Calculated with PBE+D3(BJ) in VASP 6.6.1, the effective hole mass and formation energy of 8 crystals of space group P-3m1 are summarized in the following table.

<table>
<tr><th>crystal</th><th>hole mass (mₑ)</th><th>formation energy (eV/atom)</th></tr>
<tr><td>CaLi2ZrO4</td><td>1.5</td><td>-2.612</td></tr>
<tr><td>Al2CdSiO6</td><td>1.3</td><td>-2.245</td></tr>
<tr><td>Hf5Se2S8</td><td>0.3</td><td>-1.623</td></tr>
<tr><td>ZrSn3S8</td><td>0.5</td><td>-0.757</td></tr>
<tr><td>NiO2</td><td>3.4</td><td>-0.695</td></tr>
<tr><td>Mo2TeSe2S</td><td>2.1</td><td>-0.623</td></tr>
<tr><td>In4Se3S</td><td>0.1</td><td>-0.498</td></tr>
<tr><td>Pd3P2S8</td><td>1.2</td><td>-0.370</td></tr>
</table>

The formation energy ranges from -2.612 eV/atom for CaLi2ZrO4 to -0.370 eV/atom for Pd3P2S8. For these crystals, knowing the formation energy gives little indication of the effective hole mass. For the 5 entries that contain sulfur, the mean formation energy is -0.774 eV/atom, against -1.851 eV/atom for the others.